# Results for films that contain sulfur: electron affinity, minimum direct gap and ionisation energy

The table lists electron affinity, minimum direct gap and ionisation energy for 9 films that contain sulfur, calculated with revTPSS in VASP. Relaxation of the structures was done earlier with PBE.

| crystal | crystal structure | film | electron affinity (eV) | minimum direct gap (eV) | ionisation energy (eV) |
|---|---|---|---|---|---|
| Li4SeS(11-20) | R-3m | 8.3 Å | 1.744 | 3.6 | 5.32 |
| SnPbTeS(11-20) | R3m | 8.8 Å | 3.572 | 1.1 | 4.59 |
| Cd2SeS(11-20) | P3m1 | 8.6 Å | 4.187 | 1.8 | 6.03 |
| Cd3TeSeS(010) | Imm2 | 8.9 Å | 4.160 | 1.3 | 5.46 |
| Mg2SeS(11-20) | P3m1 | 10.4 Å | 3.077 | 3.3 | 6.38 |
| Ba2SO(11-20) | P3m1 | 9.2 Å | 1.469 | 2.4 | 3.88 |
| NaS(10-10) | P-62m | 17.7 Å | 3.237 | 1.4 | 3.82 |
| NaBiS2(11-20) | R-3m | 8.1 Å | 2.847 | 2.2 | 4.87 |
| Mg4CdS5(11-20) | R3m | 4.1 Å | 3.203 | 3.4 | 6.60 |

Broadly, a crystal with a larger electron affinity has a smaller minimum direct gap. This does not hold for Cd2SeS(11-20) and SnPbTeS(11-20). Although Cd2SeS(11-20) has the larger electron affinity (4.187 eV against 3.572 eV), its minimum direct gap of 1.8 eV is larger than the 1.1 eV of SnPbTeS(11-20). Although NaS(10-10) and Mg4CdS5(11-20) nearly match in electron affinity (3.237 eV against 3.203 eV), their minimum direct gaps are clearly apart, 1.4 eV against 3.4 eV. Of all entries, Li4SeS(11-20) has the largest minimum direct gap, at 3.6 eV, and SnPbTeS(11-20) the smallest, at 1.1 eV.